Computed density and volume per atom for crystals that contain oxygen

Calculations with MACE-MPA-0 in MACE 0.3.16 supply the density and volume per atom of 14 crystals that contain oxygen, which the following table sets side by side.

| crystal | structure | density (g/cm³) | volume per atom (Å³) |
|---|---|---|---|
| Rb2Al2As2O7 | Imm2 | 3.3 | 18.7 |
| Y2SiGeO7 | Cm | 4.2 | 14.0 |
| MgSnO2 | P2_1/m | 4.4 | 16.6 |
| NbFeO4 | I-4m2 | 4.5 | 13.0 |
| Ca2TaSbO6 | P4/mmm | 5.6 | 14.2 |
| SrSc2PbO6 | P4/mmm | 5.7 | 14.1 |
| HfSi3O8 | C2/m | 6.0 | 9.0 |
| La2YAl3O9 | P-3m1 | 6.0 | 10.8 |
| TiTaGaO6 | P4_2nm | 6.6 | 11.0 |
| Al2GaBiO6 | R3 | 6.7 | 10.5 |
| ZnCuO2 | P4/mmm | 6.8 | 9.9 |
| Sr2TaInO6 | P2_1/c | 6.8 | 13.9 |
| Zr2HfNbO8 | Pmm2 | 7.1 | 11.4 |
| TaVO4 | P2_1 | 7.7 | 10.7 |

Between Rb2Al2As2O7, at 3.3 g/cm³, and TaVO4, at 7.7 g/cm³, lie the densities of all the other crystals. Sort the crystals by volume per atom, and their densities mostly run the other way. With a volume per atom of 11.4 Å³, Zr2HfNbO8 outranks HfSi3O8 at 9.0 Å³. Its density, however, comes out higher: 7.1 g/cm³ for Zr2HfNbO8 against 6.0 g/cm³ for HfSi3O8. The larger volume per atom of Zr2HfNbO8 would by itself lower its density, but its atoms weigh more on average: 48.5 u against 32.6 u for HfSi3O8. Since density is mean atomic mass over volume per atom, the heavier atoms make Zr2HfNbO8 the denser of the two. Compare Sr2TaInO6 with La2YAl3O9 and the rule fails again. The volume per atom is larger for Sr2TaInO6, 13.9 Å³ rather than 10.8 Å³. The density, however, is higher for Sr2TaInO6: 6.8 g/cm³, where La2YAl3O9 has 6.0 g/cm³. Why is Sr2TaInO6 denser than La2YAl3O9 when its volume per atom is larger? Its average atomic mass of 56.7 u outweighs the 39.4 u of La2YAl3O9, and since density is mean atomic mass divided by volume per atom, this accounts for it. Compare Y2SiGeO7 and Sr2TaInO6: almost equal in volume per atom (14.0 Å³ and 13.9 Å³), they part ways in density (4.2 g/cm³ and 6.8 g/cm³). Split the table in two: 4 crystals contain tantalum and average a density of 6.7 g/cm³, and the remaining ones average 5.5 g/cm³.